## Table of volume per atom and band gap for crystals that contain oxygen

Here are the volume per atom and band gap of 15 crystals that contain oxygen, as obtained from r2SCAN+rVV10 calculations with the unnamed plane-wave code. The mean atomic mass is not a calculated result. It follows directly from the chemical formula.

```
crystal               volume per atom (Å³)  band gap (eV)  mean atomic mass (u)
La2O3 (P-3m1)                        16.24          4.171                 65.16
MgZrO3 (Imma)                        11.77          3.675                 32.71
YCuO2 (P6_3/mmc)                     15.17          2.933                 46.11
V2Cd2O7 (C2/m)                       13.87          2.829                 39.88
KLaSn2O6 (P4/mmm)                    13.27          2.378                 51.14
Mg4Zn2CdO7 (C2/m)                     9.96          2.287                 32.31
CdH2O2 (P-3m1)                        9.70          2.242                 29.28
Al2CoO4 (spinel)                      9.41          2.084                 25.27
PbSb2O6 (R3)                         14.42          1.714                 60.75
PtSO (P3m1)                          14.16          0.830                 81.05
InCuO2 (P6_3/mmc)                    13.54          0.689                 52.59
Y2Ge2O5 (P-3m1)                      14.53          0.643                 44.79
ZrWO5 (Amm2)                         14.19          0.438                 50.72
PH20C20S12O4F6 (P-1)                 11.59          0.000                 13.56
NbSb2O3 (P4/mmm)                     15.14          0.000                 64.07
```

Al2CoO4 sits at the low end with a volume per atom of 9.41 Å³, and La2O3 at the high end with 16.24 Å³. There is a tendency for the mean atomic mass to be higher where the volume per atom is larger. Compare YCuO2 with PtSO: at 15.17 Å³ against 14.16 Å³, the volume per atom of YCuO2 is larger, while its mean atomic mass of 46.11 u is lower than the 81.05 u of PtSO. PtSO and ZrWO5 have nearly the same volume per atom (14.16 Å³ and 14.19 Å³), but clearly different mean atomic masses: 81.05 u and 50.72 u.